### Calculated Young's modulus, bulk modulus, Poisson's ratio and Debye temperature for crystals that contain strontium

We calculated the Young's modulus, bulk modulus, Poisson's ratio and Debye temperature of 10 crystals that contain strontium with MACE-MPA-0 in MACE. The table gives the values.

```
crystal               Young's modulus (GPa)  bulk modulus (GPa)  Poisson's ratio  elastic Debye temperature (K)
SrTaZn4Sb4 (P2/m)                     50.09               61.70             0.36                            186
SrEuTeSe (R3m)                        62.60               39.02             0.23                            219
SrPbO2 (P-3m1)                        67.45               76.73             0.35                            232
Sr2LaTaAs4 (C2/m)                     86.51               58.97             0.26                            261
SrO (P6_3/mmc)                        75.90               67.00             0.31                            321
Sr2HfFeO6 (Fm-3m)                    152.20              107.60             0.26                            430
SrO (rock salt)                      139.23               86.19             0.23                            431
Sr2MgNb2PbO9 (P-3m1)                 176.22              130.53             0.28                            471
Sr2ZrHfO6 (C2/m)                     212.44              154.28             0.27                            497
SrB6 (Pm-3m)                         229.21              159.91             0.26                            776
```

Of the crystals in the table, SrB6 had the highest Young's modulus, at 229.21 GPa, and SrTaZn4Sb4 the lowest Young's modulus, at 50.09 GPa. A higher Debye temperature tended to go with a higher Young's modulus in this set. Against this tendency, SrO (P6_3/mmc) had a higher Debye temperature than Sr2LaTaAs4 (321 K against 261 K) but a Young's modulus that was lower (75.90 GPa against 86.51 GPa).